**Elastic constant C44 and Debye temperature in crystals of three elements from calculations**

For 10 crystals of three elements, the elastic constant C44 and Debye temperature were calculated with PET-MAD-S 1.6. The calculations were done in UPET 0.3.1. The table shows the results.

```
crystal   structure  C44 (GPa)  elastic Debye temperature (K)
Ta2NbN3       P-62c      181.0                         550.48
Ta4CN          P312      157.2                         398.85
TaNb3C4       Pm-3m       77.2                         537.31
Sn5PbC6        P3m1       68.7                         429.31
Cu3AuSn4      P-3m1       35.9                         219.10
VInC2           R3m       31.2                         391.08
LiSbS3          R3c       29.7                         329.74
Ca3AsF3       Pm-3m       27.8                         410.75
BaCa2Sb2      P-3m1       24.9                         214.67
NaCdSi       P4/nmm       17.8                         221.52
```

Most crystals with a higher Debye temperature also show a higher elastic constant C44. This does not have to hold for every pair. One exception can be seen when Ca3AsF3 is compared with Cu3AuSn4. Ca3AsF3 has the higher Debye temperature, 410.75 K against 219.10 K. But its elastic constant C44 is lower, 27.8 GPa against 35.9 GPa. A mean elastic constant C44 of 138.5 GPa is found for the 3 crystals that contain tantalum. The remaining crystals give a mean of 33.7 GPa.